### Calculated volume per atom and density for crystals that contain selenium

This table holds calculated volume per atom and density for 9 crystals that contain selenium. The method was PBE+D3(BJ), run in GPAW 26.7.0. Mean atomic mass comes from the chemical formula alone. No calculation was needed for it.

```
crystal            volume per atom (Å³)  mean atomic mass (u)  density (g/cm³)
SiSe2 (P6_3/mmc)                 19.705                  62.0             5.23
Sn4TeSeS6 (P3m1)                 22.934                  72.8             5.27
GaSe (P6_3mc)                    24.594                  74.3             5.02
V2Sn3Se8S2 (P3m1)                22.458                  76.9             5.69
ZrHf3Se2S6 (Pm)                  22.338                  81.4             6.05
NbSe2 (CdI2 type)                20.564                  83.6             6.75
TiTeSe (P6_3mc)                  23.632                  84.8             5.96
VW2MoSe8 (P3m1)                  19.621                  95.5             8.08
ReSnSe4 (P-6m2)                  22.186                 103.5             7.74
```

Compare the density with the mean atomic mass. In most cases the crystal whose density is higher also has the higher mean atomic mass. SiSe2 and GaSe break the pattern. With 5.23 g/cm³ against 5.02 g/cm³, SiSe2 has the higher density. Its mean atomic mass of 62.0 u is lower than the 74.3 u of GaSe. GaSe is the less dense crystal, though its atoms are heavier. That comes down to volume. Each atom occupies 24.594 Å³ in GaSe and 19.705 Å³ in SiSe2. Mass divided by volume per atom gives the density. The density ranges from 5.02 g/cm³ for GaSe to 8.08 g/cm³ for VW2MoSe8.